**Table of density of states near the Fermi level, formation energy and mean nearest-neighbour distance for crystals that contain titanium**

Calculated values, optB86b-vdW in VASP 6.6.1: density of states near the Fermi level, formation energy and mean nearest-neighbour distance for 12 crystals that contain titanium, one row per crystal. Unlike the other columns, the mean atomic mass is not computed but read off the formula.

<table>
<tr><th>crystal</th><th>structure</th><th>DOS within 0.2 eV of the Fermi level (states/eV per atom)</th><th>mean atomic mass (u)</th><th>formation energy (eV/atom)</th><th>mean nearest-neighbour distance (Å)</th></tr>
<tr><td>ZrTi</td><td>P-3m1</td><td>1.062</td><td>69.5</td><td>0.054</td><td>2.9180</td></tr>
<tr><td>TiCo6Mo</td><td>P-6m2</td><td>0.959</td><td>62.2</td><td>-0.211</td><td>2.4514</td></tr>
<tr><td>TiSnH6</td><td>Fm-3m</td><td>0.928</td><td>21.6</td><td>0.382</td><td>1.8852</td></tr>
<tr><td>SrTi2Si2</td><td>P-3m1</td><td>0.849</td><td>47.9</td><td>-0.205</td><td>2.6999</td></tr>
<tr><td>TiNi4Ge3</td><td>Im-3m</td><td>0.733</td><td>62.6</td><td>-0.278</td><td>2.5452</td></tr>
<tr><td>TiWPC</td><td>P-6m2</td><td>0.412</td><td>68.7</td><td>-0.683</td><td>2.2428</td></tr>
<tr><td>HfTi2CN2</td><td>I4/mmm</td><td>0.381</td><td>52.4</td><td>-1.611</td><td>2.1222</td></tr>
<tr><td>Ti2NbMoC4</td><td>P2/m</td><td>0.379</td><td>41.6</td><td>-0.667</td><td>2.1705</td></tr>
<tr><td>TiAlWC</td><td>P-3m1</td><td>0.351</td><td>67.7</td><td>-0.419</td><td>2.2771</td></tr>
<tr><td>TiTaC2</td><td>P4/mmm</td><td>0.302</td><td>63.2</td><td>-0.889</td><td>2.1971</td></tr>
<tr><td>HfTi3Si2Ge2</td><td>Pm</td><td>0.293</td><td>65.4</td><td>-0.676</td><td>2.5604</td></tr>
<tr><td>TiSnSe3S</td><td>Cm</td><td>0.276</td><td>72.6</td><td>-0.762</td><td>2.5516</td></tr>
</table>

Of all rows, ZrTi shows the highest density of states near the Fermi level, at 1.062 states/eV per atom. The lowest density of states near the Fermi level belongs to TiSnSe3S, at 0.276 states/eV per atom. As a rough rule, a higher density of states near the Fermi level comes with a higher formation energy in these crystals. I note HfTi2CN2 as an exception. Against HfTi3Si2Ge2, it has the higher density of states near the Fermi level (0.381 states/eV per atom against 0.293 states/eV per atom), while its formation energy is lower (-1.611 eV/atom against -0.676 eV/atom). TiWPC and TiAlWC also go against the trend. TiWPC has the higher density of states near the Fermi level of the two (0.412 states/eV per atom against 0.351 states/eV per atom), but its formation energy is lower than that of TiAlWC (-0.683 eV/atom against -0.419 eV/atom). Averaged over the 5 crystals that contain carbon, the density of states near the Fermi level is 0.365 states/eV per atom. For the rest it is 0.729 states/eV per atom. Similar density of states near the Fermi level, different formation energy: HfTi2CN2 has 0.381 states/eV per atom and -1.611 eV/atom, Ti2NbMoC4 has 0.379 states/eV per atom and -0.667 eV/atom.